**Table of work function and density of states near the Fermi level, films that contain carbon**

For 10 films that contain carbon, the work function and density of states near the Fermi level were calculated with PBEsol in Quantum ESPRESSO. The values are given below. Geometries: relaxed earlier with PBE.

\begin{tabular}{lrrrr}
\hline
crystal & crystal structure & film & work function (eV) & DOS within 0.2 eV of the Fermi level (states/eV per atom) \\
\hline
Nb2C(10-10) & – & 8 Å, Nb at the surface & 3.381 & 0.9 \\
TiNbC2(10-10) & R-3m & 5.4 Å & 4.080 & 0.6 \\
TaC(110) & rock salt & 7.9 Å & 4.132 & 0.5 \\
TiC(110) & rock salt & 12.3 Å & 3.981 & 0.4 \\
Ta3CN2(010) & Amm2 & 18.5 Å & 4.522 & 0.3 \\
HfTi2CN2(010) & Immm & 8.9 Å & 3.102 & 0.3 \\
Si2GeC(11-20) & R3m & 6.9 Å & 4.517 & 0.3 \\
Hf2CN(010) & Pmmn & 6.9 Å & 2.966 & 0.2 \\
ZrTiC2(010) & Pmmn & 9.1 Å & 4.244 & 0.2 \\
ZrHfC2(001) & – & 9 Å, Zr at the surface & 3.911 & 0.2 \\
\hline
\end{tabular}

The work function ranges from 2.966 eV for Hf2CN(010) to 4.522 eV for Ta3CN2(010). The work function does not follow the density of states near the Fermi level in any clear way here. The 3 crystals that contain hafnium have a mean work function of 3.326 eV, the others one of 4.122 eV.